### Density of states near the Fermi level and defect formation energy of indium vacancies from calculation

Below are 6 indium vacancies. For each one, SIESTA calculations at the LDA level give the density of states near the Fermi level and defect formation energy shown.

| crystal | crystal structure | defect | DOS within 0.4 eV of the Fermi level (states/eV per atom) | defect formation energy (eV) |
|---|---|---|---|---|
| Ti4AlInC2 | P-6m2 | In vacancy, cell of 31 atoms | 0.480 | 2.6 |
| In2Au2BiSb | P-4m2 | In vacancy (site 1 of 2), cell of 23 atoms | 0.404 | 1.4 |
| LiInO | P4/mmm | In vacancy, cell of 23 atoms | 0.203 | 1.4 |
| AlIn2SbP2 | P-3m1 | In vacancy, cell of 23 atoms | 0.393 | 0.9 |
| KIn9Ni2 | P6/mmm | In vacancy (next to 8 In and 2 Ni), cell of 23 atoms | 0.331 | 0.6 |
| InBP2 | R3m | In vacancy, cell of 27 atoms | 0.168 | -0.5 |

You can see a tendency for the defect formation energy to be higher where the density of states near the Fermi level is higher. The In vacancy in AlIn2SbP2 and the In vacancy in LiInO go against the tendency. The density of states near the Fermi level of the In vacancy in AlIn2SbP2 is higher (0.393 states/eV per atom, compared with 0.203 states/eV per atom), and still its defect formation energy is lower: 0.9 eV compared with 1.4 eV. The defect formation energy is highest for the In vacancy in Ti4AlInC2, at 2.6 eV, and lowest for the In vacancy in InBP2, at -0.5 eV. The defects here are neutral, and the pure elements serve as the reference for the exchanged atoms.